**Calculated elastic constant C12, maximum zone-centre phonon frequency without LO shift, elastic constant C13 and volume per atom of crystals of three elements**

Calculated values of elastic constant C12, maximum zone-centre phonon frequency without LO shift, elastic constant C13 and volume per atom are given below for 8 crystals of three elements. All were obtained with rigid-ion Morse using LAMMPS.

```
crystal,structure,C12 (GPa),"max. phonon at Γ, no LO shift (cm⁻¹)",C13 (GPa),volume per atom (Å³)
MgZn4O5,I-4,116.7,603,135.5,11.747
MgZn6O7,R3m,119.6,702,101.8,11.718
CaZn3O4,P3m1,91.5,699,94.5,13.185
CaZn2O3,P3m1,86.9,705,80.5,13.751
AlCuO2,R-3m,107.0,944,52.4,9.839
CaZnO2,P-6m2,143.6,660,50.8,14.375
Ba2SrO3,P-3m1,35.5,437,49.2,19.451
SrCaO2,P-3m1,65.8,595,46.2,15.341
```

Among the crystals listed, MgZn4O5 has the highest elastic constant C13, at 135.5 GPa, and SrCaO2 the lowest, at 46.2 GPa. The elastic constant C13 is mostly lower where the volume per atom is larger.

This tendency is not followed by MgZn4O5 and AlCuO2. Although MgZn4O5 has the larger volume per atom (11.747 Å³ against 9.839 Å³), its elastic constant C13 is higher (135.5 GPa against 52.4 GPa). A mean elastic constant C13 of 92.6 GPa is found for the 5 crystals that contain zinc, compared with 49.3 GPa for the remainder.